# Work function and surface energy of films that contain platinum

Below are the work function and surface energy of 10 films that contain platinum. All values were calculated with PBE, using Quantum ESPRESSO 7.5.

```
crystal         crystal structure    film  work function (eV)  surface energy (J/m²)
Ca2ZnPt(010)                 Amm2   8.5 Å               3.026                  0.692
LiSc2Pt(110)              Heusler   4.7 Å               3.427                  1.150
ZrPtSi(001)                  Pnma   7.6 Å               3.882                  2.261
Hf2CuPt(110)               P4/mmm   7.0 Å               4.029                  1.640
Pt2Si3(0001)             P6_3/mmc   6.0 Å               4.245                  1.156
MgPtSb(110)          half-Heusler  11.2 Å               4.293                  0.834
NbPt2(010)                   Immm   6.0 Å               4.477                  2.678
Al3Pt2(10-10)               P-3m1  11.0 Å               4.667                  1.848
PtGe(100)                    Pnma  11.7 Å               4.763                  1.250
Pt3Te2Se4(100)               C2/m   6.7 Å               5.332                  0.494
```

The work function does not follow the surface energy in any evident way in this table. The highest surface energy belongs to NbPt2(010) (2.678 J/m²), the lowest surface energy to Pt3Te2Se4(100) (0.494 J/m²).